Crystals of three elements: Fermi velocity and net spin moment per atom

Below are the Fermi velocity and net spin moment per atom of 8 crystals of three elements. All values were calculated at the PBE+U level with the unnamed plane-wave code. Structural relaxation was carried out separately, with PBEsol, prior to these calculations.

```
crystal,structure,mean Fermi velocity (×10⁵ m/s),net moment per atom (μB)
TmInAu2,Heusler,8.89,0.26
ErZrC2,R-3m,6.67,0.75
ErTaC2,R-3m,5.60,0.75
ErNbC2,R-3m,5.22,0.75
ErVC2,R-3m,4.57,0.75
TmInAg2,Heusler,1.51,0.35
TmInFe2,Heusler,1.46,1.43
DyPtBi,half-Heusler,0.51,1.63
```

At the upper end of the net spin moment per atom values is DyPtBi with 1.63 μB. At the lower end is TmInAu2 with 0.26 μB. On the whole, the net spin moment per atom runs against the Fermi velocity: where the Fermi velocity is higher, the net spin moment per atom is usually smaller. An exception is ErZrC2: its Fermi velocity (6.67 ×10⁵ m/s) is higher than that of TmInAg2 (1.51 ×10⁵ m/s), yet its net spin moment per atom (0.75 μB) is larger than that of TmInAg2 (0.35 μB).